The table lists maximum shift of a host atom and defect formation energy for 10 point defects in crystals that contain silicon, all calculated with PBEsol in VASP.

\begin{tabular}{lrrrr}
\hline
crystal & crystal structure & defect & max. shift of a host atom (Å) & defect formation energy (eV) \\
\hline
Si5Sn3 & P3m1 & Si vacancy (site 4 of 5), cell of 31 atoms & 1.911 & -0.4 \\
NbSi2 & P6\_222 & O interstitial, cell of 28 atoms & 0.432 & -0.4 \\
ZrHfSi2O8 & I-4m2 & Zr-on-Si antisite (site 1 of 2), cell of 36 atoms & 0.396 & 1.7 \\
Zn4SiSnO8 & I-4 & H interstitial, cell of 29 atoms & 0.247 & 0.4 \\
TiPtSi & Pnma & Si-on-Ti antisite, cell of 24 atoms & 0.205 & 3.7 \\
Si6GeC5 & R3 & C vacancy (site 3 of 3), cell of 23 atoms & 0.188 & 3.1 \\
Pt10Si2SnPb & Pmmm & Sn-on-Si antisite, cell of 28 atoms & 0.150 & 2.2 \\
ZnSiSbAs & R3m & Zn interstitial, cell of 29 atoms & 0.113 & 1.3 \\
CoNiSi4 & R-3m & Si-on-Ni antisite, cell of 24 atoms & 0.098 & 3.1 \\
Si5PbC6 & Cm & C vacancy (site 5 of 6), cell of 23 atoms & 0.089 & 3.9 \\
\hline
\end{tabular}

At the top of the range sits the Si vacancy in Si5Sn3, with a maximum shift of a host atom of 1.911 Å. The C vacancy in Si5PbC6 is at the bottom with 0.089 Å. On the whole, defect formation energy and maximum shift of a host atom move in opposite directions. Where the defect formation energy is higher, the maximum shift of a host atom is mostly smaller. An exception is the Si-on-Ti antisite in TiPtSi against the Zn interstitial in ZnSiSbAs. Its defect formation energy is higher (3.7 eV against 1.3 eV), yet its maximum shift of a host atom is larger (0.205 Å against 0.113 Å). The 3 crystals that contain tin have a mean maximum shift of a host atom of 0.769 Å, against 0.217 Å for the rest. Defect energies are for neutral defects, with atoms exchanged with the pure elements.